Below are the basal-plane lattice thermal conductivity at 300 K and density for 7 crystals that contain phosphorus, calculated with r2SCAN as implemented in the unnamed plane-wave code. As with any calculation of this kind, it remains open whether all of these crystals can be made, and some of them exist only on paper.

| crystal | basal-plane lattice thermal conductivity at 300 K (W/(m K)) | density (g/cm³) |
|---|---|---|
| Al6SbAs3P2 (P3m1) | 44.7 | 3.42 |
| Ga3AsP2 (P-4m2) | 42.9 | 4.55 |
| Al3In2As2P3 (R3m) | 29.7 | 3.91 |
| Ga5SbAsP3 (R3m) | 27.0 | 4.74 |
| CdSiP2 (I-42d) | 13.4 | 3.96 |
| In3SbAsP (P3m1) | 13.4 | 5.33 |
| In5Sb3P2 (R3m) | 10.8 | 5.31 |

On the whole, a higher basal-plane lattice thermal conductivity at 300 K goes along with a lower density in this set. The trend breaks for Ga5SbAsP3 relative to CdSiP2, where a higher basal-plane lattice thermal conductivity at 300 K (27.0 W/(m K) rather than 13.4 W/(m K)) comes with a density that is higher, namely 4.74 g/cm³ rather than 3.96 g/cm³.